Energy above the bulk and density of states near the Fermi level of sheets that contain sulfur

Below are the energy above the bulk and density of states near the Fermi level of 13 sheets that contain sulfur. None of these values is measured: each was calculated with PBE+D3(BJ), using the unnamed code.

```
crystal,form,energy above the bulk (J/m²),DOS within 0.2 eV of the Fermi level (states/eV per atom)
TaSn2SeS5,single layer,0.34,0.2
NbSnSe2S2,single layer,0.39,0.4
TaSnS4,single layer,0.41,0.4
NbSbS4,single layer,0.41,0.2
VSnS4,3 layers,0.44,0.4
NbSnS4,4 layers,0.45,0.4
Zr2HfTaS8,2 layers,0.47,0.3
FeS,single layer,0.49,0.5
Cr2MoS6,single layer,0.57,0.6
Mo4Te6SeS,2 layers,0.58,0.3
ReMoS4,3 layers,0.60,0.5
NbWSe2S2,single layer,0.62,0.6
ReTeS,single layer,0.64,0.8
```

If the crystals are compared in pairs, the one with the higher energy above the bulk usually also has the higher density of states near the Fermi level. Compare Zr2HfTaS8 with NbSnSe2S2: Zr2HfTaS8 has the higher energy above the bulk (0.47 J/m² against 0.39 J/m²) but the lower density of states near the Fermi level (0.3 states/eV per atom against 0.4 states/eV per atom). A further exception is Mo4Te6SeS compared with TaSnS4: Mo4Te6SeS has the higher energy above the bulk (0.58 J/m² against 0.41 J/m²), yet its density of states near the Fermi level is lower (0.3 states/eV per atom against 0.4 states/eV per atom). The 5 crystals that contain tin have a mean energy above the bulk of 0.41 J/m², compared with 0.55 J/m² for the others. ReTeS has the highest energy above the bulk in the table, at 0.64 J/m², whereas the lowest energy above the bulk belongs to TaSn2SeS5, at 0.34 J/m². Although the energy above the bulk of Cr2MoS6 (0.57 J/m²) is almost equal to that of Mo4Te6SeS (0.58 J/m²), their densities of states near the Fermi level differ clearly, at 0.6 states/eV per atom and 0.3 states/eV per atom.